The table lists 18 oxygen vacancies in crystals that contain oxygen with their defect formation energy, gap between filled and empty levels and outward shift of the neighbours, calculated with r2SCAN in the unnamed code.

| crystal | crystal structure | defect | defect formation energy (eV) | gap between filled and empty levels (eV) | mean outward shift of neighbours (Å) |
|---|---|---|---|---|---|
| HfO2 | P2_1/c | O vacancy (3-fold site), cell of 23 atoms | 1.2 | 1.34 | -0.02 |
| Ba2TiPbO6 | P4mm | O vacancy (6-fold site), cell of 39 atoms | 2.4 | 1.49 | -0.10 |
| K2NbSbO6 | Pmm2 | O vacancy (site 5 of 5), cell of 39 atoms | 3.7 | 0.17 | 0.00 |
| ScGaSiGeO7 | P1 | O vacancy (site 5 of 7), cell of 32 atoms | 3.9 | 3.97 | -0.37 |
| MgSb2O6 | P4_2/mnm | O vacancy (site 1 of 2), cell of 35 atoms | 4.1 | 1.41 | 0.00 |
| MgZn7O8 | Amm2 | O vacancy (site 1 of 5), cell of 31 atoms | 4.1 | 2.13 | -0.20 |
| MgZnSn2O6 | R3 | O vacancy (site 1 of 2), cell of 39 atoms | 4.3 | 2.08 | 0.03 |
| GaInO3 | R-3 | O vacancy, cell of 39 atoms | 4.4 | 1.78 | -0.05 |
| ScZn3GaO6 | R3m | O vacancy (site 1 of 6), cell of 32 atoms | 4.5 | 2.35 | -0.13 |
| MgZn5O6 | Cm | O vacancy (site 6 of 6), cell of 35 atoms | 4.6 | 2.14 | -0.14 |
| Mg2ZnCdO4 | Pmm2 | O vacancy (site 1 of 4), cell of 31 atoms | 5.1 | 2.00 | -0.02 |
| Ti2ZnCdO6 | R3 | O vacancy (3-fold site), cell of 39 atoms | 5.2 | 1.64 | -0.09 |
| SnSiO4 | Pc | O vacancy (site 2 of 4), cell of 23 atoms | 5.2 | 2.75 | -0.22 |
| ScInSi2O7 | C2 | O vacancy (site 3 of 4), cell of 32 atoms | 5.7 | 3.57 | -0.33 |
| TaGa2SbO8 | Cmmm | O vacancy (next to 2 Ga and 1 Ta), cell of 23 atoms | 5.8 | 0.00 | 0.30 |
| LiNbO2 | P6_3/mmc | O vacancy, cell of 31 atoms | 6.0 | 1.27 | 0.04 |
| CaCdSi2O6 | C2/c | O vacancy (site 1 of 3), cell of 39 atoms | 6.4 | 3.90 | -0.22 |
| Mg2ZnO3 | P-3m1 | O vacancy (next to 6 Mg), cell of 23 atoms | 7.3 | 1.56 | 0.01 |

The outward shift of the neighbours ranges from -0.37 Å for the O vacancy in ScGaSiGeO7 to 0.30 Å for the O vacancy in TaGa2SbO8. The outward shift of the neighbours and the gap between filled and empty levels tend to move in opposite directions. Against the tendency, the gap between filled and empty levels of the O vacancy in MgZnSn2O6 is larger than that of the O vacancy in Ba2TiPbO6 (2.08 eV against 1.49 eV), although the O vacancy in MgZnSn2O6 has the larger outward shift of the neighbours (0.03 Å against -0.10 Å). Averaged over the 4 crystals that contain silicon, the outward shift of the neighbours is -0.29 Å. Over the remaining crystals it is -0.03 Å.